## Minimum direct gaps for a set of crystals that contain sulfur

Calculations with r2SCANh in VASP were carried out for 17 crystals that contain sulfur. The table gives the resulting minimum direct gaps. The crystal structures were relaxed beforehand with PBEsol. The column for mean atomic mass requires no calculation of the kind described above. It is determined by the formula.

```
crystal     structure  mean atomic mass (u)  minimum direct gap (eV)
CaS         rock salt                 36.07                     4.26
KLiS         P6_3/mmc                 26.03                     4.10
Ge2SeSO6           Pm                 35.23                     3.93
RbLiS        P6_3/mmc                 41.49                     3.66
CsLiS        P6_3/mmc                 57.30                     3.49
MgZn2Se2S      Cmc2_1                 57.51                     3.31
BaS         rock salt                 84.70                     3.22
LiAlS2            R3m                 24.51                     2.86
GeSnSeS3           P1                 61.08                     2.81
MgCd2Se2S      Cmc2_1                 73.19                     2.60
Zn3TeSeS         P3m1                 72.46                     1.49
Au2BiS3        P2_1/c                116.52                     1.37
CdHgS2          P-4m2                 94.28                     1.23
Zn2Hg2SeS3       P3m1                 88.39                     0.70
Ta2SO4           C2/m                 65.42                     0.67
ScCuTeS          Pmm2                 67.04                     0.48
Zr2TeS3          R-3m                 67.70                     0.22
```

CaS shows the largest minimum direct gap, 4.26 eV, whereas Zr2TeS3 shows the smallest, 0.22 eV. There is a general tendency for the minimum direct gap to be smaller in crystals whose mean atomic mass is higher. Comparing BaS with Ta2SO4 gives a counterexample. The mean atomic mass is higher for BaS (84.70 u against 65.42 u), while the minimum direct gap is larger (3.22 eV against 0.67 eV). Another exception concerns Au2BiS3 and Zr2TeS3. Of the two, Au2BiS3 has the higher mean atomic mass, 116.52 u as opposed to 67.70 u. Its minimum direct gap, however, is larger than that of Zr2TeS3, at 1.37 eV against 0.22 eV. The minimum direct gap decreases monotonically in the series KLiS 4.10 eV, RbLiS 3.66 eV, CsLiS 3.49 eV, in which one element descends through its group.